Work function, density of states near the Fermi level and surface energy of films with (10-10) faces

For 9 films with (10-10) faces we computed the work function, density of states near the Fermi level and surface energy with r2SCAN in VASP, and the results are collected in the table.

| crystal | crystal structure | film | work function (eV) | DOS within 0.2 eV of the Fermi level (states/eV per atom) | surface energy (J/m²) |
|---|---|---|---|---|---|
| HfReSi(10-10) | P-62m | 12.0 Å | 4.262 | 0.4 | 3.0 |
| TiMoC2(10-10) | R-3m | 4.4 Å | 4.388 | 0.4 | 3.5 |
| Mg2Pb(10-10) | CdI2 type | 11.7 Å | 3.620 | 0.4 | 0.5 |
| HfAlNi(10-10) | P-62m | 11.8 Å | 3.962 | 0.5 | 2.4 |
| Zr6ZnSb2(10-10) | P-62m | 6.6 Å | 3.677 | 1.3 | 1.7 |
| BaMg2(10-10) | P6_3/mmc | 11.4 Å | 2.322 | 0.9 | 0.5 |
| ThRh2(10-10) | P6_3/mmc | 16.2 Å | 3.334 | 0.6 | 1.6 |
| TaW6(10-10) | R-3 | 10.3 Å | 4.576 | 0.6 | 3.7 |
| Ta2NbC3(10-10) | P-3m1 | 5.4 Å | 4.225 | 0.3 | 3.3 |

Most crystals with a larger work function also show a higher surface energy, but this holds as a tendency rather than a rule. The tendency does not hold for HfReSi(10-10) and Ta2NbC3(10-10). The work function of HfReSi(10-10) is larger, 4.262 eV compared with 4.225 eV, but its surface energy, 3.0 J/m², is lower than that of Ta2NbC3(10-10), 3.3 J/m².